### Calculated lattice parameter c and effective electron mass for crystals of space group Cmc2_1 that contain sulfur

The lattice parameter c and effective electron mass of 7 crystals of space group Cmc2_1 that contain sulfur, calculated at the r2SCAN level with GPAW, are listed in the table. Unlike the other quantities, the mean atomic mass is fixed by the chemical formula and requires no calculation.

```
crystal     c (Å)  mean atomic mass (u)  electron mass (mₑ)
Cs2S3        8.14                    72                0.68
Li2S3        7.26                    22                0.63
Na6ZnSe2S2   7.03                    39                0.27
Na2Se2S      6.96                    47                0.40
Na2S3        6.80                    28                0.51
Ag2GeS3      6.45                    64                0.17
Li2GeS3      6.15                    30                0.75
```

For the crystals considered here, lattice parameter c and mean atomic mass vary largely independently of each other. The lattice parameters c range from 6.15 Å for Li2GeS3 to 8.14 Å for Cs2S3.